## Calculated distance to the site's neighbours, maximum gap near the Fermi level and change in volume per atom for copper-doped crystals that contain selenium

This table covers 9 copper-doped crystals that contain selenium. It shows distance to the site's neighbours, maximum gap near the Fermi level and change in volume per atom. These were computed with r2SCAN, using the unnamed code.

| crystal | crystal structure | defect | mean distance to neighbours (Å) | max. gap near the Fermi level (eV) | change in volume (%) |
|---|---|---|---|---|---|
| MgZnSe2 | P3m1 | Cu-doped, cell of 36 atoms | 2.450 | 1.904 | -0.437 |
| Ag2HgSiTe2Se2 | C2 | Cu-doped, cell of 32 atoms | 2.564 | 0.438 | -2.102 |
| ZnCdSeS | P3m1 | Cu-doped, cell of 36 atoms | 2.389 | 1.132 | -0.964 |
| Mg2ZnSe2S | Cmc2_1 | Cu-doped, cell of 48 atoms | 2.370 | 2.594 | -0.211 |
| CdAg2GeTe2Se2 | C2 | Cu-doped, cell of 32 atoms | 2.506 | 0.233 | -1.587 |
| CdSe | wurtzite | Cu-doped, cell of 36 atoms | 2.436 | 0.869 | -1.835 |
| MgCd2Se3 | Cmc2_1 | Cu-doped, cell of 24 atoms | 2.433 | 1.173 | -1.952 |
| ZnCdTeSe | Cm | Cu-doped, cell of 24 atoms | 2.534 | 0.539 | -1.412 |
| BeCd3Se2S2 | Cmm2 | Cu-doped, cell of 32 atoms | 2.363 | 1.464 | 1.085 |

Cu-doped BeCd3Se2S2 has the largest change in volume per atom, at 1.085 %. Cu-doped Ag2HgSiTe2Se2 has the smallest, at -2.102 %. As a rule, a larger change in volume per atom comes with a larger maximum gap near the Fermi level. The rule is not strict.

Compare Cu-doped ZnCdTeSe with Cu-doped MgCd2Se3. Cu-doped ZnCdTeSe has the larger change in volume per atom: -1.412 % against -1.952 %. Its maximum gap near the Fermi level is smaller, though: 0.539 eV against 1.173 eV. Split the table in two. The 3 crystals that contain sulfur have a mean change in volume per atom of -0.030 %. The rest have a mean of -1.554 %.